### Data on point defects in crystals that contain zinc: gap between filled and empty levels, defect formation energy and maximum shift of a host atom

Listed here are 8 point defects in crystals that contain zinc with their gap between filled and empty levels, defect formation energy and maximum shift of a host atom. All values were calculated with r2SCAN in the unnamed plane-wave code.

| crystal | crystal structure | defect | gap between filled and empty levels (eV) | defect formation energy (eV) | max. shift of a host atom (Å) |
|---|---|---|---|---|---|
| Zn4CdTeSe4 | R3m | Li interstitial, cell of 31 atoms | 0.00 | 0.22 | 0.21 |
| ZnGeSb2 | I-42d | Sb vacancy, cell of 31 atoms | 0.00 | 1.85 | 0.47 |
| KLaZnH6 | P3m1 | La vacancy, cell of 53 atoms | 0.00 | 6.93 | 0.31 |
| MgZnCdO3 | P3m1 | Mg-on-Zn antisite (site 2 of 2), cell of 36 atoms | 0.89 | -2.47 | 0.02 |
| Zn3Ga2Se6 | R3 | Zn vacancy, cell of 43 atoms | 0.98 | 2.98 | 1.04 |
| Zn2TeSe | P-4m2 | Zn-on-Te antisite, cell of 32 atoms | 1.33 | 3.06 | 0.64 |
| Zn4TeSe2S | I-42m | Se-on-S antisite, cell of 32 atoms | 1.88 | 0.28 | 0.09 |
| Zn4SeS3 | Amm2 | Se vacancy, cell of 47 atoms | 2.32 | 3.61 | 0.70 |

- In general, a larger maximum shift of a host atom goes with a higher defect formation energy in this table, though not in every case.
- This does not hold for the Zn vacancy in Zn3Ga2Se6 and the La vacancy in KLaZnH6. The maximum shift of a host atom of the Zn vacancy in Zn3Ga2Se6 is larger (1.04 Å against 0.31 Å), while its defect formation energy is lower (2.98 eV against 6.93 eV).
- For defect formation energy, the extremes are the La vacancy in KLaZnH6 with 6.93 eV and the Mg-on-Zn antisite in MgZnCdO3 with -2.47 eV.